This table holds calculated values of the elastic constant C13, Young's modulus and elastic constant C44 for 10 crystals of space group P3m1 that contain nitrogen. The calculations were done in UPET 0.3.1 at the PET-OMat-S level.

\begin{tabular}{lrrr}
\hline
crystal & C13 (GPa) & Young's modulus (GPa) & C44 (GPa) \\
\hline
In8Sb3As4N & 27.13 & 35.64 & 17.41 \\
GaIn2AsN2 & 59.61 & 90.88 & 31.64 \\
Ga6PN5 & 69.18 & 204.44 & 73.76 \\
Ga3InN4 & 74.24 & 216.42 & 73.06 \\
YScGaN3 & 83.33 & 145.98 & 60.99 \\
HfCrN2 & 107.02 & 127.33 & 46.68 \\
TiCrN & 107.19 & 229.38 & 46.83 \\
TaNb2CN2 & 155.58 & 472.03 & 167.58 \\
CrWPN & 171.94 & 348.84 & 178.50 \\
ZrHf4NbN6 & 185.89 & 340.16 & 173.45 \\
\hline
\end{tabular}

There is a general tendency for the elastic constant C44 to be higher in crystals whose Young's modulus is higher. An exception appears with TiCrN and Ga6PN5. The elastic constant C44 of TiCrN is lower (46.83 GPa, against 73.76 GPa for Ga6PN5), even though TiCrN has the higher Young's modulus (229.38 GPa, against 204.44 GPa).

The 3 crystals that contain indium have a mean Young's modulus of 114.31 GPa, while the others have a mean of 266.88 GPa. TaNb2CN2 has the highest Young's modulus of the table, 472.03 GPa. At the other end is In8Sb3As4N, with 35.64 GPa.